We calculated the elastic constant C44 and estimated Vickers hardness of 6 crystals that contain tin. The calculations used PBEsol and were run in SIESTA.

| crystal | structure | C44 (GPa) | estimated Vickers hardness (GPa) |
|---|---|---|---|
| Si2Sn | P3m1 | 37.3 | 6.28 |
| Ge3Sn5 | P-43m | 33.9 | 4.14 |
| Ge3Sn | P-4m2 | 44.0 | 5.35 |
| Si11Sn | P-4m2 | 66.7 | 8.48 |
| SnC | zinc blende | 113.5 | 12.86 |
| Si3Sn | P-4m2 | 55.6 | 6.87 |

- In general, a higher estimated Vickers hardness goes with a higher elastic constant C44.
- An exception to the trend: Si2Sn has a higher estimated Vickers hardness than Ge3Sn (6.28 GPa against 5.35 GPa), but a lower elastic constant C44 (37.3 GPa against 44.0 GPa).
- The elastic constant C44 ranges from 33.9 GPa for Ge3Sn5 to 113.5 GPa for SnC.